The table below lists the outward shift of the neighbours, defect formation energy, maximum shift of a host atom and gap between filled and empty levels of 10 oxygen vacancies. All values were calculated with PBE in Quantum ESPRESSO 7.5.

```
crystal    crystal structure                                      defect  mean outward shift of neighbours (Å)  defect formation energy (eV)  max. shift of a host atom (Å)  gap between filled and empty levels (eV)
LiCuO                   Cmme                 O vacancy, cell of 23 atoms                                 -0.13                          3.90                           0.24                                       1.4
LaYO3                   P3m1  O vacancy (12-fold site), cell of 29 atoms                                  0.02                          6.14                           0.09                                       0.9
Hf2SiGeO8                I-4  O vacancy (next to 1 Ge), cell of 23 atoms                                 -0.34                          3.76                           0.34                                       3.1
SiGeO4                C222_1   O vacancy (site 1 of 2), cell of 23 atoms                                 -0.29                          3.81                           0.49                                       4.3
SiO2                P4_2/mnm                 O vacancy, cell of 23 atoms                                 -0.04                          6.22                           0.08                                       3.5
CdO                rock salt                 O vacancy, cell of 31 atoms                                  0.00                          2.52                           0.02                                       0.2
BaPbS2O8              Pmc2_1   O vacancy (site 6 of 6), cell of 23 atoms                                 -0.19                          2.58                           0.31                                       3.2
Al2GaInO6              P-3m1  O vacancy (next to 3 Al), cell of 29 atoms                                 -0.04                          6.05                           0.06                                       1.3
LiO                 P6_3/mmc                 O vacancy, cell of 31 atoms                                 -0.14                          0.70                           0.20                                       2.2
HfO2                I4_1/amd                 O vacancy, cell of 29 atoms                                 -0.01                          6.58                           0.04                                       1.5
```

The maximum shift of a host atom mostly runs against the outward shift of the neighbours. Crystals whose outward shift of the neighbours is larger generally show a smaller maximum shift of a host atom. Compare the O vacancy in LaYO3 with the O vacancy in Al2GaInO6. The outward shift of the neighbours is 0.02 Å for the O vacancy in LaYO3 and -0.04 Å for the O vacancy in Al2GaInO6, so the O vacancy in LaYO3 has the larger outward shift of the neighbours. Even so, its maximum shift of a host atom is larger: 0.09 Å against 0.06 Å.

Only neutral defects are considered, and the energies assume atoms are exchanged with the pure elements.